This table covers minimum direct gaps for 8 crystals of space group R32. The numbers come from calculations. They were run in VASP with r2SCAN. A separate method was used for the structures. They were relaxed with PBEsol first. The mean atomic mass is known from the formula alone. The calculations do not produce it.

| crystal | minimum direct gap (eV) | mean atomic mass (u) |
|---|---|---|
| MgSnO3 | 3.0 | 38 |
| SrY2TiO6 | 2.7 | 41 |
| LaLuAl2O6 | 5.5 | 46 |
| RbLiTa2O6 | 2.8 | 55 |
| LiTa2AgO6 | 2.3 | 57 |
| Na2NbPO6 | 2.9 | 27 |
| Na2NbNO6 | 2.6 | 25 |
| Na2NbAsO6 | 2.4 | 31 |

Among these crystals, LaLuAl2O6 has the largest minimum direct gap. LiTa2AgO6 has the smallest one. In this set, the mean atomic mass does not follow the minimum direct gap in any clear way. One element moves down its group in Na2NbNO6 2.6 eV, Na2NbPO6 2.9 eV, Na2NbAsO6 2.4 eV. The minimum direct gap rises at some steps and falls at others.